A survey of formation energy, Fermi velocity, volume per atom and density in crystals of space group P4/mmm that contain palladium

The table summarizes LDA results from Quantum ESPRESSO for the formation energy, Fermi velocity, volume per atom and density of 6 crystals of space group P4/mmm that contain palladium.

| crystal | formation energy (eV/atom) | mean Fermi velocity (×10⁵ m/s) | volume per atom (Å³) | density (g/cm³) |
|---|---|---|---|---|
| MnPd | 0.092 | 4.5 | 13.9 | 9.67 |
| CoPd | 0.104 | 3.3 | 12.3 | 11.15 |
| HgPd | -0.268 | 9.9 | 16.5 | 15.45 |
| TaPd | -0.346 | 5.4 | 15.4 | 15.50 |
| NiPd | 0.047 | 2.8 | 12.3 | 11.18 |
| FePd | -0.004 | 4.7 | 12.8 | 10.55 |

Broadly, crystals with a higher Fermi velocity also tend to have a larger volume per atom. Not every crystal follows this pattern. Compare FePd and MnPd, whose Fermi velocity values are 4.7 ×10⁵ m/s and 4.5 ×10⁵ m/s, respectively. Although the Fermi velocity of FePd is higher, its volume per atom (12.8 Å³) is smaller than that of MnPd (13.9 Å³).